# Formation energy, minimum direct gap and effective hole mass in a set of crystals that contain tungsten

This table gives calculated values of the formation energy, minimum direct gap and effective hole mass for 8 crystals that contain tungsten, with every calculation done in GPAW at the PBE+D3(BJ) level.

| crystal | formation energy (eV/atom) | minimum direct gap (eV) | hole mass (mₑ) |
|---|---|---|---|
| WMoSe4 (Cc) | -0.6231 | 0.99 | 0.877 |
| W3MoTe3Se4S (Pm) | -0.4456 | 0.81 | 1.113 |
| WMoSe3S (Cm) | -0.7164 | 1.27 | 0.857 |
| W4Se7S (Pm) | -0.6105 | 1.08 | 0.812 |
| W2TeSe3 (Pmc2_1) | -0.4288 | 0.98 | 0.948 |
| W2Mo2TeS7 (P3m1) | -0.8714 | 1.10 | 0.982 |
| WMoTe4 (Cm) | -0.1779 | 0.95 | 1.444 |
| W3MoSe8 (P-6m2) | -0.5925 | 1.27 | 0.874 |

In most cases, the crystals with a higher formation energy are the ones whose minimum direct gap is smaller, so the two properties tend to change in opposite directions. W3MoSe8 does not follow this trend, however: its formation energy is higher than that of WMoSe4 (-0.5925 eV/atom against -0.6231 eV/atom), yet its minimum direct gap, 1.27 eV, is larger than the 0.99 eV of WMoSe4. Taking only the 4 crystals that contain sulfur, the mean formation energy is -0.6610 eV/atom, while for the remaining crystals it is -0.4556 eV/atom.